Calculated density of states near the Fermi level and substitution energy of point defects in crystals that contain silver

The density of states near the Fermi level and substitution energy shown here for 14 point defects in crystals that contain silver are calculated values. VASP 6.6.1 was used, with PBEsol as the method.

```json
[
  {"crystal": "Ag5Pb2O6", "crystal structure": "P-31m", "defect": "In-doped, cell of 26 atoms", "DOS within 0.4 eV of the Fermi level (states/eV per atom)": 0.077, "substitution energy (eV)": -1.46},
  {"crystal": "TiCdAg2O4", "crystal structure": "P-3m1", "defect": "Zr-doped, cell of 32 atoms", "DOS within 0.4 eV of the Fermi level (states/eV per atom)": 0.700, "substitution energy (eV)": -0.75},
  {"crystal": "LiGaAg2", "crystal structure": "Heusler", "defect": "Si-doped, cell of 32 atoms", "DOS within 0.4 eV of the Fermi level (states/eV per atom)": 0.266, "substitution energy (eV)": 0.40},
  {"crystal": "CaGaAgSb2", "crystal structure": "P3m1", "defect": "In-doped, cell of 30 atoms", "DOS within 0.4 eV of the Fermi level (states/eV per atom)": 0.299, "substitution energy (eV)": 2.07},
  {"crystal": "Na3In2Ag", "crystal structure": "Fd-3m", "defect": "Au-doped, cell of 24 atoms", "DOS within 0.4 eV of the Fermi level (states/eV per atom)": 0.343, "substitution energy (eV)": -0.57},
  {"crystal": "Ag5HgSn2", "crystal structure": "Pm", "defect": "Cd-doped, cell of 32 atoms", "DOS within 0.4 eV of the Fermi level (states/eV per atom)": 0.252, "substitution energy (eV)": -0.25},
  {"crystal": "Li2AlAg", "crystal structure": "F-43m", "defect": "Pb-doped, cell of 32 atoms", "DOS within 0.4 eV of the Fermi level (states/eV per atom)": 0.325, "substitution energy (eV)": -0.12},
  {"crystal": "La3Ag4Sn4", "crystal structure": "Immm", "defect": "Y-doped, cell of 33 atoms", "DOS within 0.4 eV of the Fermi level (states/eV per atom)": 0.292, "substitution energy (eV)": 0.27},
  {"crystal": "AgMo", "crystal structure": "P2_1/m", "defect": "W-doped, cell of 32 atoms", "DOS within 0.4 eV of the Fermi level (states/eV per atom)": 0.557, "substitution energy (eV)": 0.22},
  {"crystal": "K2Ag8Te3Se3", "crystal structure": "Pmm2", "defect": "Ba-doped, cell of 32 atoms", "DOS within 0.4 eV of the Fermi level (states/eV per atom)": 0.288, "substitution energy (eV)": -1.92},
  {"crystal": "CuAg4PdSn2", "crystal structure": "Pm", "defect": "Au-doped, cell of 32 atoms", "DOS within 0.4 eV of the Fermi level (states/eV per atom)": 0.297, "substitution energy (eV)": 0.51},
  {"crystal": "CuAg5Sn2", "crystal structure": "Pm", "defect": "In-doped, cell of 32 atoms", "DOS within 0.4 eV of the Fermi level (states/eV per atom)": 0.262, "substitution energy (eV)": -0.16},
  {"crystal": "In2Ag9Sn", "crystal structure": "P2/m", "defect": "Li-doped, cell of 24 atoms", "DOS within 0.4 eV of the Fermi level (states/eV per atom)": 0.287, "substitution energy (eV)": -0.70},
  {"crystal": "Ag5Au", "crystal structure": "P-3m1", "defect": "Cd-doped, cell of 24 atoms", "DOS within 0.4 eV of the Fermi level (states/eV per atom)": 0.256, "substitution energy (eV)": -0.32}
]
```

Among the listed crystals, the density of states near the Fermi level is highest for Zr-doped TiCdAg2O4, at 0.700 states/eV per atom, and lowest for In-doped Ag5Pb2O6, at 0.077 states/eV per atom. When the density of states near the Fermi level and the substitution energy are compared across the table, no consistent relation is found. The density of states near the Fermi level of Y-doped La3Ag4Sn4, 0.292 states/eV per atom, is close to that of Ba-doped K2Ag8Te3Se3, 0.288 states/eV per atom. The substitution energy, however, is 0.27 eV for Y-doped La3Ag4Sn4 and -1.92 eV for Ba-doped K2Ag8Te3Se3.